This table holds calculated densities of states near the Fermi level for 17 crystals of three elements. The method was AM05, run in SIESTA. The structures used here come from an earlier relaxation with r2SCAN. The mean atomic mass is not a calculated result. It follows from the formula.

\begin{tabular}{lrrr}
\hline
crystal & structure & DOS within 0.2 eV of the Fermi level (states/eV per atom) & mean atomic mass (u) \\
\hline
BaZn2P2 & I4/mmm & 0.040 & 66.01 \\
Cd4TeS3 & R-3m & 0.153 & 84.18 \\
GaNi5As & P4/mmm & 0.229 & 62.59 \\
TiAl6Mo & Cmmm & 0.259 & 38.21 \\
ZnCu6Bi & Pmm2 & 0.271 & 81.95 \\
Ni3PtSi4 & Pm & 0.280 & 60.44 \\
Nb4AlN5 & C2/m & 0.306 & 46.86 \\
ZrZnSi & P-62m & 0.309 & 61.56 \\
Ti3Ta3Si4 & Amm2 & 0.333 & 79.88 \\
AuPd2Sn & Heusler & 0.404 & 132.13 \\
Ti4NbN5 & R-3m & 0.432 & 35.44 \\
ZrNiP2 & P4/nmm & 0.442 & 52.97 \\
Ti3W3Si4 & Amm2 & 0.650 & 80.75 \\
ZnPdO2 & R-3m & 0.675 & 50.95 \\
TlAg2Se2 & I4/mmm & 0.693 & 115.61 \\
Cr4BC & I422 & 0.843 & 38.47 \\
TlNi2Se2 & I4/mmm & 0.977 & 95.94 \\
\hline
\end{tabular}

For TlNi2Se2, the density of states near the Fermi level is 0.977 states/eV per atom. No other crystal here reaches that. At the other end stands BaZn2P2, with 0.040 states/eV per atom. Sorting by the density of states near the Fermi level does not sort the mean atomic mass in any clear way.